For 14 crystals that contain nickel, we collect here the volumes per atom as calculated with PET-OMat-S using UPET. The mean atomic mass is included for reference. It follows from the formula and is not an outcome of the calculations.

```
crystal	structure	mean atomic mass (u)	volume per atom (Å³)
NaLiNi2O4	C2/m	26.4	9.48
Al2CoNi5	I4/mmm	50.8	11.26
FeCoNiCu	Pmm2	59.3	11.26
Ni3Cu	Pmmm	59.9	10.98
MnFeNi2Ge2	P-6m2	62.2	12.39
SrNiCuAs2	I-4m2	71.9	18.33
Ni2Pd2SiGe3	Pm	72.0	14.84
NiCu2Ag	R-3m	73.4	13.12
Ni3RhRu	Cm	76.0	12.05
Ni2PtIrSi4	Pm	77.1	13.53
Ni3PdIr2Si3	Amm2	83.5	12.53
Mn6NiPt5	Pmmm	113.6	14.57
FeNiAu2	P4/mmm	127.1	14.78
HfNiPb	half-Heusler	148.1	19.88
```

Of all entries, HfNiPb shows the largest volume per atom, 19.88 Å³, and NaLiNi2O4 the smallest, 9.48 Å³. The mean atomic mass and the volume per atom tend to rise together, with a higher mean atomic mass generally accompanied by a larger volume per atom. Ni3PdIr2Si3 does not fit this tendency: its mean atomic mass is higher than that of SrNiCuAs2 (83.5 u against 71.9 u), yet its volume per atom is smaller (12.53 Å³ against 18.33 Å³).